This table shows the onset of strong absorption and extinction coefficient at 589 nm of 8 crystals that contain selenium. None of the values is measured: all were calculated in VASP with r2SCAN (shifted to the PBE0 gap).

\begin{tabular}{lrr}
\hline
crystal & onset of absorption above 10 per μm (eV) & extinction coefficient at 589 nm \\
\hline
MgPb2SeS2 (I4/mmm) & 3.2 & 0.00 \\
Mg2Ag4GeSnSe8 (C2) & 3.0 & 0.01 \\
MgAg2SnSe4 (I-4) & 2.9 & 0.03 \\
CdCu2SiSe4 (I-42m) & 3.2 & 0.03 \\
MgAg2GeSe4 (I-4) & 3.1 & 0.00 \\
GaCuSe2 (I-42d) & 3.1 & 0.11 \\
CdCu2GeSe4 (I-42m) & 2.2 & 0.42 \\
MgSn2SeS2 (I4/mmm) & 2.2 & 0.29 \\
\hline
\end{tabular}

Among the crystals, 3 contain silver. Their mean extinction coefficient at 589 nm is 0.01, against 0.17 for the other crystals. If we compare the onset of strong absorption with the extinction coefficient at 589 nm, we see a general tendency for a higher onset of strong absorption to come with a lower extinction coefficient at 589 nm. We should not read too much into this tendency. For CdCu2SiSe4 the onset of strong absorption is 3.2 eV and for MgAg2GeSe4 it is 3.1 eV, so CdCu2SiSe4 has the higher onset of strong absorption. Its extinction coefficient at 589 nm, however, is higher, at 0.03 against 0.00.